Crystals that contain tellurium: mean nearest-neighbour distance and refractive index

The mean nearest-neighbour distance and refractive index of 10 crystals that contain tellurium were obtained from r2SCAN calculations run in the unnamed code, and the results are tabulated here.

```
crystal      structure  mean nearest-neighbour distance (Å)  long-wavelength refractive index
Pb4TeSO10           Cm                                1.894                              2.03
Pb2TeO5           C2/m                                2.009                              2.11
MgTe       zinc blende                                2.800                              2.23
ZnBeTeSe          Pmm2                                2.385                              2.59
BeTe       zinc blende                                2.450                              2.62
ZnBe3Te4         P-43m                                2.486                              2.67
ZnBeTe2          P-4m2                                2.517                              2.71
Zn3BeTe4         P-43m                                2.543                              2.75
ZnTe          wurtzite                                2.647                              2.77
ZnTe       zinc blende                                2.647                              2.80
```

In most cases, a larger mean nearest-neighbour distance went with a higher refractive index. One counterexample was MgTe, whose mean nearest-neighbour distance of 2.800 Å was larger than that of ZnBeTe2, at 2.517 Å. Its refractive index, 2.23, was nevertheless lower than the 2.71 found for ZnBeTe2. The highest refractive index in the table, 2.80, was found for ZnTe (zinc blende). The lowest, 2.03, was found for Pb4TeSO10.